Minimum optical phonon frequency, elastic constant C33, elastic constant C13 and elastic constant C12, computed for crystals of space group P4mm

Values of minimum optical phonon frequency, elastic constant C33, elastic constant C13 and elastic constant C12 for 11 crystals of space group P4mm are given below. They were computed with the unnamed code using PBEsol.

| crystal | min. optical phonon at Γ (cm⁻¹) | C33 (GPa) | C13 (GPa) | C12 (GPa) |
|---|---|---|---|---|
| RbTi2PC | 64 | 59 | 16.10 | 70.32 |
| ZrAlCuAg | 128 | 147 | 114.49 | 109.68 |
| Ti2CuAg | 154 | 182 | 118.17 | 112.59 |
| AlCoCuRu | 180 | 272 | 180.51 | 181.75 |
| TiCoCu2 | 157 | 279 | 127.08 | 202.44 |
| NbAlRhRu | 134 | 306 | 192.38 | 151.88 |
| IrRuSiGe | 52 | 319 | 191.96 | 129.58 |
| HfTaV2Ge2 | 81 | 358 | 109.41 | 213.31 |
| TiTaV2Ge2 | 95 | 366 | 108.93 | 218.15 |
| Nb2Cr2CN | 151 | 523 | 157.71 | 228.53 |
| ZrTaNb2N4 | 67 | 531 | 190.18 | 285.73 |

No clear dependence of elastic constant C33 on minimum optical phonon frequency is apparent in these data. Among the crystals listed, minimum optical phonon frequency is highest for AlCoCuRu and lowest for IrRuSiGe, with 180 cm⁻¹ and 52 cm⁻¹ respectively.